Here are 15 crystals that contain sodium, with their mean nearest-neighbour distance, minimum direct gap and formation energy as calculated with LAK using VASP 6.6.1.

```
crystal       structure  mean nearest-neighbour distance (Å)  minimum direct gap (eV)  formation energy (eV/atom)
NaCNO               R3m                               1.4994                     4.95                      -1.132
Na2PtO6             R-3                               1.7224                     1.91                      -0.807
NaSiNO              R3m                               1.7690                     0.47                      -0.714
NaGeNO              R3m                               1.8760                     0.89                      -0.287
K3NaSe2O8         P-3m1                               1.9147                     4.64                      -1.619
NaO               P-62m                               1.9400                     2.99                      -1.327
Na2MoO4          spinel                               1.9472                     4.85                      -2.374
NaCoO2             R-3m                               2.0490                     2.22                      -1.735
NaAgO            I4/mmm                               2.1824                     1.75                      -1.043
NaAgS            I4/mmm                               2.5084                     2.88                      -0.817
NaCuSe           P4/nmm                               2.7040                     0.87                      -0.721
NaZnAs     half-Heusler                               2.7338                     0.67                      -0.413
NaCl          rock salt                               2.8013                     6.24                      -2.177
NaAgCl2            R-3m                               2.8019                     3.46                      -1.514
Cs2NaI3           P-3m1                               3.6078                     4.03                      -1.762
```

By and large, the larger the minimum direct gap, the lower the formation energy. Not every pair fits. With a minimum direct gap of 4.95 eV, NaCNO is ahead of NaCoO2 at 2.22 eV, but its formation energy of -1.132 eV/atom is higher than the -1.735 eV/atom of NaCoO2. Along NaCNO 4.95 eV, NaSiNO 0.47 eV, NaGeNO 0.89 eV, with a single element moving down its group, the minimum direct gap shifts back and forth rather than in one direction. Looking at minimum direct gap alone, NaCl leads with 6.24 eV, and NaSiNO trails with 0.47 eV.

A word of caution: calculations like these do not show that each crystal can be made, and some have never existed outside of paper.